Crystals of space group I-4m2: c-axis Drude plasma energy and Young's modulus

For 14 crystals of space group I-4m2, c-axis Drude plasma energy and Young's modulus were calculated with PBEsol, using VASP. The results are tabulated below.

```
crystal    c-axis Drude plasma energy (eV)  Young's modulus (GPa)
HfNiRuSi2                            5.781                    248
HfPtRuSi2                            6.058                    248
TiAl2Ir                              6.045                    189
TiNbAl2                              4.479                    175
TiAl2Ag                              5.370                    139
AlCuPt2                              7.274                    127
SrZnCuGe2                            4.213                    110
SrCuPdGe2                            6.122                     95
AlCuAu2                              5.427                     88
BaMgAl3                              2.931                     86
BaMgGa3                              3.333                     81
InAu2Pd                              8.377                     78
InAgAu2                              6.810                     75
CuAg2Sn                              5.663                     68
```

The table gives no clear connection between Young's modulus and c-axis Drude plasma energy. Of all entries, InAu2Pd shows the highest c-axis Drude plasma energy (8.377 eV) and BaMgAl3 the lowest (2.931 eV).